Crystals of three elements: shear modulus and mean nearest-neighbour distance

For 13 crystals of three elements, shear modulus and mean nearest-neighbour distance were calculated with PET-MAD-S 1.6, using UPET 0.3.1. The results are collected below.

| crystal | structure | shear modulus (GPa) | mean nearest-neighbour distance (Å) |
|---|---|---|---|
| GePbB12 | P4/mmm | 53.31 | 1.869 |
| YSc4N5 | C2/m | 151.33 | 2.220 |
| ZnHgS2 | Pmn2_1 | 21.20 | 2.387 |
| ZnRh2Ge3 | Fmm2 | 44.91 | 2.568 |
| Ti3Nb2Al3 | P6_3/mcm | 55.74 | 2.672 |
| GaInSb2 | P-4m2 | 23.99 | 2.717 |
| In2CuSn | P2_1/m | 11.55 | 2.748 |
| Li3TlSe3 | Pm-3m | 20.87 | 2.778 |
| TiAl2Ag | P-6m2 | 50.60 | 2.785 |
| SiSnPb3 | R3m | 15.25 | 2.788 |
| NaCuI2 | P4/mmm | 15.31 | 3.012 |
| AlTlBi2 | P4/mmm | 8.33 | 3.224 |
| TlPbI3 | cubic perovskite | 5.58 | 3.390 |

At 151.33 GPa, the shear modulus of YSc4N5 is the highest in the table. At 5.58 GPa, that of TlPbI3 is the lowest. A higher shear modulus tends to come with a smaller mean nearest-neighbour distance. The trend does not always hold. TiAl2Ag has a higher shear modulus than ZnHgS2 (50.60 GPa against 21.20 GPa), yet its mean nearest-neighbour distance is larger: 2.785 Å compared with 2.387 Å. NaCuI2 and In2CuSn also run against the trend. The shear modulus of NaCuI2 is higher (15.31 GPa against 11.55 GPa), but the mean nearest-neighbour distance of NaCuI2, 3.012 Å, is larger than the 2.748 Å found for In2CuSn.